Listed are 14 crystals of space group R3 together with their formation energy, effective hole mass and band gap. The values were calculated in VASP with PBE.

| crystal | formation energy (eV/atom) | hole mass (mₑ) | band gap (eV) |
|---|---|---|---|
| LaSc2AlO6 | -3.281 | 2.2 | 4.19 |
| La2LuAlO6 | -3.220 | 1.7 | 4.03 |
| YScAlBiO6 | -2.711 | 3.5 | 2.65 |
| Na3LiNb4O12 | -2.561 | 3.2 | 4.01 |
| BaAl2SnO6 | -2.392 | 1.4 | 1.77 |
| SrHfFe2O6 | -2.258 | 3.1 | 0.91 |
| BaHfFe2O6 | -2.196 | 2.0 | 0.89 |
| KLiNbBiO6 | -1.798 | 2.4 | 0.80 |
| Ga2InBiO6 | -1.532 | 2.2 | 1.88 |
| Sc2AlGaSe6 | -1.124 | 0.4 | 0.89 |
| Na2NbPS6 | -0.616 | 1.7 | 0.53 |
| AlGa5P6 | -0.448 | 0.3 | 1.39 |
| GaIn2BiSe6 | -0.393 | 0.6 | 0.69 |
| Si5SnC6 | -0.044 | 0.6 | 2.41 |

Of all entries, the band gap is largest for LaSc2AlO6 and smallest for Na2NbPS6, the values being 4.19 eV and 0.53 eV respectively. Taken as a whole, the data suggest that a higher formation energy is usually accompanied by a smaller band gap. The tendency does not hold for Si5SnC6 and KLiNbBiO6. With a formation energy of -0.044 eV/atom, Si5SnC6 exceeds KLiNbBiO6 (-1.798 eV/atom) in this respect, but its band gap of 2.41 eV is larger than that of KLiNbBiO6, which is 0.80 eV.